Density of states near the Fermi level, net spin moment per atom and surface energy of films that contain iron

For 12 films that contain iron, the density of states near the Fermi level, net spin moment per atom and surface energy were calculated with PBEsol, using Quantum ESPRESSO. The results are gathered in the table below.

| crystal | crystal structure | film | DOS within 0.2 eV of the Fermi level (states/eV per atom) | net moment per atom (μB) | surface energy (J/m²) |
|---|---|---|---|---|---|
| TlFeNiS2(100) | I-4m2 | 3.7 Å | 0.85 | 0.484 | 0.61 |
| LiFeO2(11-20) | R-3m | 5.6 Å | 0.40 | 0.750 | 1.33 |
| Fe2As(100) | P4/nmm | 8.9 Å | 0.96 | 1.339 | 1.69 |
| CrFeAs2(010) | Pmc2_1 | 12.1 Å | 0.77 | 0.693 | 1.98 |
| MnFe2NiPt2(110) | P4/mmm | 7.6 Å | 0.94 | 1.871 | 2.30 |
| FeNi3(100) | Pmmn | 8.0 Å | 1.04 | 1.202 | 2.38 |
| FeCo(001) | Imma | 7.9 Å | 0.77 | 2.243 | 2.61 |
| VAlFeCo(110) | F-43m | 6.0 Å | 0.83 | 0.055 | 2.64 |
| Fe4Ni(010) | Fmmm | 7.8 Å | 1.00 | 2.181 | 2.65 |
| Fe3Ni2(110) | C2/m | 7.5 Å | 1.09 | 1.916 | 2.79 |
| Fe2Co(001) | Fmmm | 5.9 Å | 0.97 | 2.424 | 2.87 |
| FeW3(110) | Fm-3m | 4.4 Å | 1.17 | 0.393 | 3.11 |

- Among the crystals in the table, FeW3(110) has the highest density of states near the Fermi level (1.17 states/eV per atom), and LiFeO2(11-20) has the lowest density of states near the Fermi level (0.40 states/eV per atom).
- There is a tendency in the table for the density of states near the Fermi level to be higher where the surface energy is higher.
- We should not read too much into this tendency. For FeCo(001) the surface energy is 2.61 J/m² and for Fe2As(100) it is 1.69 J/m², so FeCo(001) has the higher surface energy. Its density of states near the Fermi level, however, is lower, at 0.77 states/eV per atom against 0.96 states/eV per atom.